All the values in the table below come from calculations, not measurements: revPBE+D3(BJ) in CP2K was used to work out the mean nearest-neighbour distance, minimum optical phonon frequency, density and maximum zone-centre phonon frequency without LO shift of 7 elemental crystals.

```
crystal  structure  mean nearest-neighbour distance (Å)  min. optical phonon at Γ (cm⁻¹)  density (g/cm³)  max. phonon at Γ, no LO shift (cm⁻¹)
La             hcp                                 3.72                               23             6.31                                    88
Tl             hcp                                 3.40                               37            11.48                                    95
Cd             hcp                                 2.95                               37             8.87                                   116
Te          P3_221                                 2.93                               83             6.70                                   139
Ag             hcp                                 2.87                               77            10.75                                   198
Se          P3_221                                 2.47                              138             5.65                                   203
Se          P3_121                                 2.45                              136             5.68                                   204
```

In this table, the crystal that comes first by mean nearest-neighbour distance comes last by maximum zone-centre phonon frequency without LO shift, and so on all the way through.